The table below lists the Young's modulus and elastic constant C13 of 11 crystals of three elements, calculated with SevenNet-0 in SevenNet 0.13.0.

| crystal | Young's modulus (GPa) | C13 (GPa) |
|---|---|---|
| HfTa2C3 (P-3m1) | 342 | 231.7 |
| Ta3W2N5 (P-6m2) | 321 | 195.3 |
| HfWN2 (P-3m1) | 301 | 290.5 |
| Nb4CN2 (I4/mmm) | 211 | 155.8 |
| TaCo6Mo (P4/mmm) | 183 | 206.7 |
| TaRhIr2 (P4/mmm) | 175 | 259.0 |
| Mg5Cd2O7 (I4/mmm) | 168 | 113.5 |
| ScTaCo2 (P4/mmm) | 89 | 128.5 |
| NaInO (P4/mmm) | 65 | 16.7 |
| CuAg2Sn (P3m1) | 36 | 68.9 |
| AlIn2Bi3 (P3m1) | 27 | 23.4 |

As a rule, the elastic constant C13 tends to be higher where the Young's modulus is higher. Compare Ta3W2N5 and TaRhIr2: Ta3W2N5 has a higher Young's modulus, 321 GPa against 175 GPa, and still its elastic constant C13 of 195.3 GPa is lower than the 259.0 GPa of TaRhIr2. If we take only the 3 crystals that contain nitrogen, the mean Young's modulus is 278 GPa, compared with 136 GPa for the remaining ones. At the top of the range in Young's modulus sits HfTa2C3 with 342 GPa, and at the bottom AlIn2Bi3 with 27 GPa.